## A table of ionisation energy and minimum direct gap for sheets that contain antimony

The table lists the ionisation energy and minimum direct gap of 6 sheets that contain antimony, calculated with LDA in SIESTA 5.4.2. The calculations used crystal structures that had been relaxed beforehand with rev-vdW-DF2.

| crystal | form | ionisation energy (eV) | minimum direct gap (eV) |
|---|---|---|---|
| Sb2Se3 | single layer | 5.497 | 0.858 |
| SnBiSbTe4 | single layer | 5.205 | 0.910 |
| SnSb2Te4 | single layer | 5.140 | 0.793 |
| GaBi2SbTe6 | 2 layers | 5.110 | 0.459 |
| GeSnSb4Te8 | single layer | 4.988 | 0.800 |
| GeBiSbTe4 | 2 layers | 4.922 | 0.522 |

Crystals with a larger minimum direct gap mostly have a higher ionisation energy as well. SnBiSbTe4 and Sb2Se3 break the pattern. The minimum direct gap is 0.910 eV for SnBiSbTe4 and 0.858 eV for Sb2Se3, yet the ionisation energy of SnBiSbTe4, 5.205 eV, is lower than the 5.497 eV of Sb2Se3.

The largest minimum direct gap belongs to SnBiSbTe4, at 0.910 eV, while GaBi2SbTe6 has the smallest, at 0.459 eV. On average, the minimum direct gap is 0.834 eV for the 3 crystals that contain tin and 0.613 eV for the rest.